## Calculated band gaps of crystals of three elements

Below, the band gaps are listed for 10 crystals of three elements. These values were obtained from calculations with PBE in Elk 10.4.9. The crystal structures had been relaxed with rev-vdW-DF2 before these calculations were made. The mean atomic mass is listed for reference. It follows from the formula and is not a result of the calculations.

| crystal | structure | band gap (eV) | mean atomic mass (u) |
|---|---|---|---|
| ZrSO | P3m1 | 1.7 | 46.43 |
| ZnSnO2 | P4mm | 1.5 | 54.02 |
| CdSnO2 | P4mm | 0.6 | 65.78 |
| WMoS4 | P-6m2 | 0.9 | 68.01 |
| MoSeS | P6_3mc | 0.8 | 68.99 |
| Ge4Se3S | Pm | 0.9 | 69.94 |
| WSbS3 | P3m1 | 0.0 | 80.36 |
| PtSO | P3m1 | 0.6 | 81.05 |
| Sc4GeTe7 | P-3m1 | 0.4 | 95.47 |
| Sc4PbTe7 | P-3m1 | 0.4 | 106.69 |

The largest band gap in the table is found for ZrSO (1.7 eV), and the smallest for WSbS3 (0.0 eV). The mean atomic mass and the band gap broadly run in opposite directions: the crystals with a higher mean atomic mass mostly have a smaller band gap. This does not hold for Ge4Se3S and CdSnO2. The mean atomic mass of Ge4Se3S is higher (69.94 u against 65.78 u), but its band gap is larger, at 0.9 eV against 0.6 eV. The 4 crystals that contain oxygen have a mean band gap of 1.1 eV, and the others one of 0.6 eV.